### Crystals of space group I-4 and their calculated refractive index, elastic constant C44 and elastic constant C13

We calculated the refractive index, elastic constant C44 and elastic constant C13 of 14 crystals of space group I-4 using PBEsol as implemented in Quantum ESPRESSO, and the results are collected in the following table.

```
crystal    long-wavelength refractive index  C44 (GPa)  C13 (GPa)
CdSO4                                 1.556          5         11
HfSnS4                                2.401         11         14
SnSiO4                                1.626         12         16
GeSnS4                                2.461         19         19
BeSO4                                 1.555         34         26
ZnAlInSe4                             2.748         27         28
HgAl2Se4                              2.733         30         31
BAsO4                                 1.770         49         45
Al4SeC2S                              2.663         90         87
Si4PbC5                               2.933        196        124
Mg2SiSnN4                             2.291        124        131
MgAl2GeN4                             2.217        150        143
ScAl2InN4                             2.455        111        143
Zn2GaPN4                              2.351        147        158
```

Among the crystals in the table, Si4PbC5 has the highest refractive index (2.933), whereas BeSO4 has the lowest (1.555). The refractive index does not follow the elastic constant C13 in any evident way across this set. Averaged over the 4 crystals that contain oxygen, the refractive index is 1.627, compared with 2.525 for the others.